Calculated Young's modulus and mean nearest-neighbour distance of crystals that contain mercury

The table lists the Young's modulus and mean nearest-neighbour distance of 11 crystals that contain mercury, all calculated with PET-OMat-S+D3(BJ) in UPET 0.3.1.

<table>
<tr><th>crystal</th><th>structure</th><th>Young's modulus (GPa)</th><th>mean nearest-neighbour distance (Å)</th></tr>
<tr><td>Cd3HgSe3S</td><td>R3m</td><td>38.01</td><td>2.594</td></tr>
<tr><td>Cd4HgTeSe4</td><td>Cm</td><td>36.00</td><td>2.667</td></tr>
<tr><td>Hg2SeS</td><td>Cc</td><td>35.58</td><td>2.592</td></tr>
<tr><td>Cd4HgSe5</td><td>Imm2</td><td>37.45</td><td>2.654</td></tr>
<tr><td>AlAgHg2Te4</td><td>I-42m</td><td>37.60</td><td>2.697</td></tr>
<tr><td>Mg3HgSeS3</td><td>P3m1</td><td>43.53</td><td>2.469</td></tr>
<tr><td>CdHg2S3</td><td>Cmc2_1</td><td>41.66</td><td>2.548</td></tr>
<tr><td>ZnBeCdHgS4</td><td>Cm</td><td>60.62</td><td>2.291</td></tr>
<tr><td>Cd4HgS5</td><td>R3m</td><td>45.27</td><td>2.541</td></tr>
<tr><td>Hg6TeS5</td><td>C2</td><td>35.35</td><td>2.581</td></tr>
<tr><td>Zn2HgS3</td><td>R3m</td><td>69.39</td><td>2.361</td></tr>
</table>

Crystals with a larger mean nearest-neighbour distance mostly have a lower Young's modulus. The tendency does not hold for AlAgHg2Te4 and Hg6TeS5. Of the two, AlAgHg2Te4 has the larger mean nearest-neighbour distance (2.697 Å against 2.581 Å), while its Young's modulus is higher: 37.60 GPa against 35.35 GPa.